For 10 point defects in crystals that contain silicon, the maximum gap near the Fermi level, change in volume per atom and distance to the site's neighbours were calculated with r2SCAN using VASP 6.6.1. The results are given below.

```
crystal  crystal structure                      defect  max. gap near the Fermi level (eV)  change in volume (%)  mean distance to neighbours (Å)
Si3Ge                 Pmma                     12.5% P                                 0.6                -1.127                           2.3458
Si                 diamond  Fe-doped, cell of 32 atoms                                 0.7                -0.949                           2.2561
Si5Ge3                  Pm   P-doped, cell of 32 atoms                                 0.7                -0.716                           2.3627
SiGe                 I-4m2                    6.67% As                                 0.7                -0.082                           2.4596
Si5Ge               Cmc2_1  Al-doped, cell of 36 atoms                                 0.3                 0.343                           2.4631
Si3N4                I-43d                     3.12% O                                 4.6                 0.376                           1.8202
SiGe3                  R3m  Al-doped, cell of 28 atoms                                 0.5                 0.380                           2.4517
RuSi                 P2_13  Ge-doped, cell of 32 atoms                                 0.3                 0.603                           2.7409
SiC               wurtzite  Fe-doped, cell of 36 atoms                                 0.6                 0.882                           1.9803
SiC3                  P3m1  In-doped, cell of 36 atoms                                 1.2                 3.083                           2.0354
```

Crystals with a larger distance to the site's neighbours tend to have a smaller maximum gap near the Fermi level. The tendency does not hold for P-doped Si5Ge3 and Fe-doped SiC. The distance to the site's neighbours of P-doped Si5Ge3 is larger, 2.3627 Å against 1.9803 Å, but its maximum gap near the Fermi level, 0.7 eV, is larger than that of Fe-doped SiC, 0.6 eV. The distance to the site's neighbours ranges from 1.8202 Å for Si3N4 with 3.12% O to 2.7409 Å for Ge-doped RuSi.